# The mean nearest-neighbour distance, work function and density of states near the Fermi level of films with (0001) faces

The table covers 11 films with (0001) faces. Its columns give the mean nearest-neighbour distance, work function and density of states near the Fermi level, as calculated with PBEsol in VASP 6.6.1.

```
crystal         crystal structure                     film  mean nearest-neighbour distance (Å)  work function (eV)  DOS within 0.2 eV of the Fermi level (states/eV per atom)
Ag(0001)                        –  10 Å, Ag at the surface                                2.849                 4.5                                                      0.297
SnSb(0001)                      –   7 Å, Sn at the surface                                2.879                 4.4                                                      0.782
Cu(0001)                        –  10 Å, Cu at the surface                                2.517                 4.9                                                      0.354
Al2Ag3(0001)                    –  12 Å, Al at the surface                                2.816                 4.2                                                      0.333
TaSiGe(0001)               P3_212                   13.3 Å                                2.596                 4.4                                                      0.625
Zr(0001)                      hcp                    7.7 Å                                3.081                 4.3                                                      1.637
Ta2Co9Mo(0001)               R-3m                   12.3 Å                                2.447                 5.0                                                      1.354
Li2AgP(0001)             P6_3/mmc                   15.2 Å                                2.498                 2.0                                                      0.079
NbVSi4(0001)                    –   8 Å, Nb at the surface                                2.498                 3.7                                                      0.756
Ti11Ta2(0001)                   –  12 Å, Ta at the surface                                2.618                 3.5                                                      1.086
Rh3Si2(0001)                P-3m1                    5.0 Å                                2.383                 4.6                                                      0.577
```

Knowing the work function of a crystal in this table says little about its mean nearest-neighbour distance. Zr(0001) has the largest mean nearest-neighbour distance in the table (3.081 Å). The smallest belongs to Rh3Si2(0001) (2.383 Å).